**Calculated surface energy and mean nearest-neighbour distance of films with (0001) faces**

For this numerical experiment the surface energy and mean nearest-neighbour distance of 15 films with (0001) faces were calculated with MEAM, using LAMMPS 22 Jul 2025, and the results are collected in the following table.

\begin{tabular}{lrrrr}
\hline
crystal & crystal structure & film & surface energy (J/m²) & mean nearest-neighbour distance (Å) \\
\hline
Ir(0001) & hcp & 20.0 Å & 2.75 & 2.71 \\
Rh(0001) & hcp & 4.3 Å & 2.53 & 2.68 \\
Ti(0001) & hcp & 7.0 Å & 2.14 & 2.91 \\
Co(0001) & hcp & 14.1 Å & 2.10 & 2.47 \\
TiNi3(0001) & P6\_3/mmc & 6.2 Å & 2.10 & 2.50 \\
MnFe2(0001) & CdI2 type & 4.9 Å & 2.03 & 2.40 \\
TiPd3(0001) & P6\_3/mmc & 11.3 Å & 2.02 & 2.74 \\
MnFe2Ni9(0001) & P-3m1 & 6.1 Å & 1.82 & 2.48 \\
CoNi3(0001) & P6\_3/mmc & 6.0 Å & 1.61 & 2.46 \\
CoNi2(0001) & CdI2 type & 6.0 Å & 1.58 & 2.45 \\
Pd(0001) & hcp & 13.7 Å & 1.38 & 2.74 \\
Al3Ni2(0001) & P-3m1 & 19.7 Å & 1.17 & 2.45 \\
Cu(0001) & hcp & 4.1 Å & 1.13 & 2.47 \\
Ag(0001) & hcp & 18.8 Å & 0.82 & 2.86 \\
Pb(0001) & hcp & 11.7 Å & 0.35 & 3.41 \\
\hline
\end{tabular}

The calculated surface energy reaches its largest value for Ir(0001), namely 2.75 J/m², and its smallest for Pb(0001), namely 0.35 J/m². Across this table, the mean nearest-neighbour distance and the surface energy show no clear relation to each other. TiNi3(0001) and Cu(0001) have nearly the same mean nearest-neighbour distance, 2.50 Å and 2.47 Å, but clearly different values of surface energy, namely 2.10 J/m² and 1.13 J/m².